We calculated the ionisation energy, electron affinity and band gap of 10 films that contain oxygen with optB88-vdW, using CP2K. The results are shown in the table below. These calculations did not relax the structures themselves. The structures had already been relaxed with PBEsol.

```
crystal        crystal structure    film  ionisation energy (eV)  electron affinity (eV)  band gap (eV)
Rh2O3(0001)                 R-3c   6.9 Å                   5.165                    4.82            0.3
AlInO3(10-10)           P6_3/mmc  11.3 Å                   5.905                    4.58            1.3
Bi2O3(001)               P-42_1c   5.5 Å                   6.726                    4.28            2.4
ScInO3(001)                 C2/m   6.6 Å                   6.875                    4.21            2.7
LiNbO3(11-20)                R3c  10.3 Å                   7.218                    4.05            3.2
Li2SnO3(100)              Cmc2_1  10.1 Å                   6.444                    3.89            2.6
HfTiO4(010)               P2_1/m   3.8 Å                   7.859                    3.74            4.1
Al2Si2O7(001)               C2/c  13.2 Å                   7.122                    2.25            4.9
LaYO3(11-20)                P3m1   5.7 Å                   4.062                    1.66            2.4
Li2CO3(001)                 C2/c   8.4 Å                   6.490                    1.33            5.2
```

Of all the crystals in the table, Rh2O3(0001) has the largest electron affinity, at 4.82 eV, and Li2CO3(001) has the smallest electron affinity, at 1.33 eV. In this table, a larger electron affinity mostly comes with a smaller band gap. We should read this as a tendency, since not every pair of crystals follows it. One exception is given by LiNbO3(11-20) and LaYO3(11-20), with values of electron affinity of 4.05 eV and 1.66 eV and values of band gap of 3.2 eV and 2.4 eV. Here the crystal with the larger electron affinity, LiNbO3(11-20), has the larger band gap.